**Density of states near the Fermi level, density and degree of spin polarisation near the Fermi level of crystals of three elements**

For 9 crystals of three elements, the table gives the density of states near the Fermi level, density and degree of spin polarisation near the Fermi level as calculated with PBEsol in the unnamed plane-wave code. The formula gives the mean atomic mass, so no calculation enters it.

```
crystal    structure  DOS within 0.2 eV of the Fermi level (states/eV per atom)  mean atomic mass (u)  density (g/cm³)  degree of spin polarisation (%)
MnCrSb2         Pnnm                                                       0.57                 87.61              7.7                                5
Mn2Fe2Co          Cm                                                       1.48                 56.10              9.2                               11
Hf3VN4          Pmmm                                                       0.42                 80.31             12.3                               15
CoAgMo6         Pm-3                                                       1.14                 92.81             10.4                               21
HoRu2Ge2      I4/mmm                                                       1.23                102.47              9.8                               55
Co3Ni4Cu3       P3m1                                                       0.93                 60.22              9.4                               56
CoNi2Pd         C2/m                                                       1.19                 70.68             10.1                               74
TmInAu2      Heusler                                                       2.54                169.42             13.8                               82
NaNiO2          R-3m                                                       0.55                 28.42              4.9                              100
```

Sorting by density of states near the Fermi level does not bring the degree of spin polarisation near the Fermi level values into any clear order. The 3 crystals that contain nickel have a mean degree of spin polarisation near the Fermi level of 77 %, the others one of 32 %. For degree of spin polarisation near the Fermi level, the values run between 5 % for MnCrSb2 and 100 % for NaNiO2.